### Table of elastic constant C12, elastic constant C13, volume per atom and Poisson's ratio for crystals of four elements

Here are 11 crystals of four elements. The columns show elastic constant C12, elastic constant C13, volume per atom and Poisson's ratio. These are calculated values. The method is MACE-MPA-0, and the program is MACE 0.3.16.

| crystal | structure | C12 (GPa) | C13 (GPa) | volume per atom (Å³) | Poisson's ratio |
|---|---|---|---|---|---|
| Mn2GaCo4Si | R-3m | 115.71 | 86.10 | 11.4 | 0.270 |
| HfTaNb2C4 | P4/mmm | 156.59 | 154.27 | 11.6 | 0.241 |
| LaTiRu2O6 | R3 | 160.49 | 147.56 | 12.1 | 0.407 |
| K2TaVO6 | P4/mmm | 79.52 | 80.67 | 12.4 | 0.233 |
| TiNb2GeC4 | P3m1 | 139.45 | 150.16 | 13.1 | 0.400 |
| Sc2InCuO4 | P-6m2 | 73.67 | 66.66 | 13.8 | 0.323 |
| Sc4CuAg3O8 | R-3m | 66.43 | 72.70 | 14.0 | 0.368 |
| LiHgAs3O6 | R3 | 24.98 | 6.68 | 19.7 | 0.339 |
| Al3CuP2Se2 | P-4m2 | 32.67 | 61.15 | 21.5 | 0.312 |
| GaIn4As4P | I-4m2 | 27.44 | 47.88 | 27.9 | 0.317 |
| LaLuBiP | R3m | 37.62 | 54.41 | 28.4 | 0.278 |

A larger volume per atom mostly goes with a lower elastic constant C12. The link is not strict. Not every pair fits. LaLuBiP has the larger volume per atom, 28.4 Å³ compared with 19.7 Å³ for LiHgAs3O6. Its elastic constant C12, 37.62 GPa, is higher than the 24.98 GPa of LiHgAs3O6.